### Crystals of space group P2/m: effective electron mass, mean nearest-neighbour distance and band gap

Using VASP and PBEsol, the effective electron mass, mean nearest-neighbour distance and band gap were calculated for 7 crystals of space group P2/m, as listed in the table below.

```
crystal     electron mass (mₑ)  mean nearest-neighbour distance (Å)  band gap (eV)
YSc2Al3N6                 0.26                                2.056            0.7
Mg4ZnSnO6                 0.53                                2.124            0.9
BaCaMg4P4                 0.36                                2.676            1.1
ScAlGa2N4                 0.29                                2.090            1.3
ScAl5In2N8                0.50                                2.079            2.1
Zr2HfSiO8                 0.66                                1.953            2.5
LuYF6                     0.55                                2.216            6.8
```

The band gap ranges from 0.7 eV for YSc2Al3N6 up to 6.8 eV for LuYF6. Crystals with a larger effective electron mass mostly have a larger band gap as well. It does not hold for Mg4ZnSnO6 and ScAlGa2N4. Here the crystal with the larger effective electron mass, Mg4ZnSnO6 (0.53 mₑ against 0.29 mₑ), is also the one whose band gap is smaller (0.9 eV against 1.3 eV).